Values of maximum zone-centre phonon frequency without LO shift, electronic permittivity, elastic constant C11 and static permittivity for crystals of space group I-4m2

We calculated maximum zone-centre phonon frequency without LO shift, electronic permittivity, elastic constant C11 and static permittivity for 14 crystals of space group I-4m2. The method was PBEsol and the program was VASP 6.6.1. The results are collected in the table below.

| crystal | max. phonon at Γ, no LO shift (cm⁻¹) | electronic relative permittivity | C11 (GPa) | static relative permittivity |
|---|---|---|---|---|
| Mg4CdS5 | 400.56 | 4.47 | 90 | 7.2 |
| ZrGeO4 | 717.43 | 4.42 | 307 | 13.2 |
| TiBN2Cl | 1548.61 | 10.32 | 177 | 38.6 |
| Al5As3P2 | 444.47 | 9.03 | 142 | 11.1 |
| Mg3Te2Se | 294.57 | 5.40 | 61 | 7.8 |
| Al5As4P | 427.27 | 9.32 | 138 | 11.4 |
| HfBN2Cl | 1647.81 | 6.15 | 181 | 16.6 |
| Mg2Zn3SeS4 | 396.22 | 5.37 | 110 | 8.3 |
| YTaSi2O8 | 1049.63 | 4.19 | 408 | 12.5 |
| Mg2CdS3 | 369.13 | 4.71 | 90 | 7.5 |
| Al5As2P3 | 457.04 | 8.82 | 148 | 11.0 |
| HfCdAs2O8 | 873.65 | 4.12 | 258 | 11.7 |
| Ga2InB2N5 | 975.67 | 6.35 | 426 | 14.3 |
| KLiCdTe2 | 284.06 | 6.33 | 48 | 13.3 |

On the whole, a higher maximum zone-centre phonon frequency without LO shift goes with a higher elastic constant C11 in this table. A few crystals may not follow this. TiBN2Cl and ZrGeO4 go against this tendency. TiBN2Cl has the higher maximum zone-centre phonon frequency without LO shift of the two (1548.61 cm⁻¹ and 717.43 cm⁻¹), but its elastic constant C11 of 177 GPa is lower than that of ZrGeO4, which is 307 GPa. HfBN2Cl and Ga2InB2N5 also go against the tendency. With 1647.81 cm⁻¹, the maximum zone-centre phonon frequency without LO shift of HfBN2Cl is higher than the 975.67 cm⁻¹ of Ga2InB2N5. Its elastic constant C11, however, is lower, at 181 GPa compared with 426 GPa. The 3 crystals that contain oxygen have a mean elastic constant C11 of 324 GPa. For the rest, the mean is 146 GPa. Of all the crystals here, Ga2InB2N5 has the highest elastic constant C11, with 426 GPa. The lowest elastic constant C11 is found for KLiCdTe2, with 48 GPa.

These results come from calculations alone. They do not show that all of the crystals can be made, and some have only ever existed on paper.